Calculated substitution energy and maximum gap near the Fermi level of indium-doped crystals

Listed here are 15 indium-doped crystals with their substitution energy and maximum gap near the Fermi level. The values come from calculations with PBE, run in VASP.

<table>
<tr><th>crystal</th><th>crystal structure</th><th>defect</th><th>substitution energy (eV)</th><th>max. gap near the Fermi level (eV)</th></tr>
<tr><td>SrTiO3</td><td>R3m</td><td>In-doped, cell of 35 atoms</td><td>7.06</td><td>2.47</td></tr>
<tr><td>SiC</td><td>P6_3mc</td><td>In-doped, cell of 48 atoms</td><td>4.37</td><td>1.55</td></tr>
<tr><td>Ge3N4</td><td>I-43d</td><td>In-doped, cell of 28 atoms</td><td>2.01</td><td>1.21</td></tr>
<tr><td>Mg3Zn2O5</td><td>Immm</td><td>In-doped, cell of 50 atoms</td><td>1.75</td><td>2.20</td></tr>
<tr><td>ZnBeSe2</td><td>I-42d</td><td>In-doped, cell of 32 atoms</td><td>1.69</td><td>1.68</td></tr>
<tr><td>GaN</td><td>zinc blende</td><td>In-doped, cell of 32 atoms</td><td>1.48</td><td>1.34</td></tr>
<tr><td>HfGeO4</td><td>Cmmm</td><td>In-doped, cell of 24 atoms</td><td>1.47</td><td>2.04</td></tr>
<tr><td>KAgGeF6</td><td>F-43m</td><td>In-doped, cell of 36 atoms</td><td>1.33</td><td>2.12</td></tr>
<tr><td>HfNiSn</td><td>half-Heusler</td><td>In-doped, cell of 24 atoms</td><td>1.12</td><td>0.35</td></tr>
<tr><td>GaAlP2</td><td>P-4m2</td><td>In-doped, cell of 32 atoms</td><td>0.93</td><td>1.59</td></tr>
<tr><td>ZrSn2S6</td><td>–</td><td>In-doped, sheet, cell of 27 atoms</td><td>0.68</td><td>1.01</td></tr>
<tr><td>HfSn3S8</td><td>R-3m</td><td>In-doped, cell of 24 atoms</td><td>0.62</td><td>0.67</td></tr>
<tr><td>Mg2CdAsP</td><td>P3m1</td><td>In-doped, cell of 30 atoms</td><td>0.55</td><td>0.49</td></tr>
<tr><td>Al2GaAs3</td><td>P3m1</td><td>In-doped, cell of 48 atoms</td><td>0.38</td><td>0.80</td></tr>
<tr><td>GaAl3As4</td><td>Pm</td><td>In-doped, cell of 32 atoms</td><td>0.28</td><td>1.08</td></tr>
</table>

The maximum gap near the Fermi level and the substitution energy mostly rise together in this table. In-doped KAgGeF6 runs against this tendency: its maximum gap near the Fermi level of 2.12 eV is larger than that of In-doped Ge3N4 (1.21 eV), yet its substitution energy, 1.33 eV, is lower than the 2.01 eV of In-doped Ge3N4.

For these energies, the defects are taken as neutral and atoms are exchanged with the pure elements.